# Crystals of four elements: volumes per atom

This table contains 10 crystals of four elements. Their volumes per atom were not taken from experiment but calculated with PBE in the unnamed code. The mean atomic mass is not a calculated result but follows directly from the chemical formula.

| crystal | mean atomic mass (u) | volume per atom (Å³) |
|---|---|---|
| AlIn5Sb4As2 (Pm) | 103.16 | 33.007 |
| Zn3Cd3Te5S (Pmmm) | 100.29 | 25.255 |
| LaLuRh6B4 (P6/mmm) | 81.22 | 13.473 |
| ZrRu6Si3Ge3 (P-6m2) | 76.91 | 15.198 |
| ZrNbCN (P4/mmm) | 52.54 | 11.803 |
| Sr3Zr2NbO9 (P-3m1) | 45.48 | 14.140 |
| Li2Pd3SO8 (R-3m) | 35.23 | 11.387 |
| NaCa2Nb3O10 (P4/mmm) | 33.87 | 14.427 |
| ZrSiGe2O8 (Amm2) | 32.71 | 10.271 |
| YScAl2O6 (I-42m) | 28.38 | 9.952 |

At the upper end of the range of volume per atom lies AlIn5Sb4As2 with 33.007 Å³. At the lower end lies YScAl2O6 with 9.952 Å³. In general, a larger volume per atom goes with a higher mean atomic mass in this table, although the relation does not hold for every pair. One deviation is found for NaCa2Nb3O10 and ZrNbCN. The volume per atom is 14.427 Å³ for NaCa2Nb3O10 and 11.803 Å³ for ZrNbCN, while the mean atomic mass is 33.87 u and 52.54 u, so the mean atomic mass of NaCa2Nb3O10 is lower despite its larger volume per atom. Of the crystals listed, 5 contain oxygen. Their mean volume per atom is 12.035 Å³, against 19.747 Å³ for the remaining entries.